Using VASP 6.6.1 with PBE, the formation energy and band gap were calculated for 10 crystals of space group C2/m that contain sulfur, and the table below presents them side by side. The column for mean atomic mass stands apart from the rest, because it is determined by the formula rather than obtained from the calculations.

| crystal | mean atomic mass (u) | formation energy (eV/atom) | band gap (eV) |
|---|---|---|---|
| Ca4TaPS8 | 45 | −1.2632 | 0.000 |
| Mn2TeS | 67 | −0.2804 | 0.000 |
| HfTiPt2S8 | 73 | −0.8005 | 0.258 |
| Cd4SeS3 | 78 | −0.4878 | 0.000 |
| Sn6SeS5 | 79 | −0.4032 | 0.000 |
| Ge6Te3Se2S | 84 | −0.1226 | 0.280 |
| Sn6Te3Se2S | 107 | −0.3431 | 0.000 |
| AgAu3S2 | 127 | 0.0878 | 0.230 |
| Pb4Te2SeS | 149 | −0.4698 | 0.640 |
| Pb6Te3Se2S | 151 | −0.4745 | 0.631 |

The table suggests that the mean atomic mass follows the band gap in the same direction, so that a larger band gap generally goes along with a higher mean atomic mass. A counterexample is provided by HfTiPt2S8, whose band gap of 0.258 eV is larger than the 0.000 eV of Sn6Te3Se2S, while its mean atomic mass (73 u) is nevertheless lower than the 107 u of Sn6Te3Se2S.

The same reversal appears when Ge6Te3Se2S is compared with AgAu3S2. The band gap of Ge6Te3Se2S, 0.280 eV, is larger than that of AgAu3S2, 0.230 eV, whereas the mean atomic mass of Ge6Te3Se2S is lower, at 84 u against 127 u. The sequence Ge6Te3Se2S 0.280 eV, Sn6Te3Se2S 0.000 eV, Pb6Te3Se2S 0.631 eV replaces a single element by the next one down its group, but the band gap does not change in one direction all the way.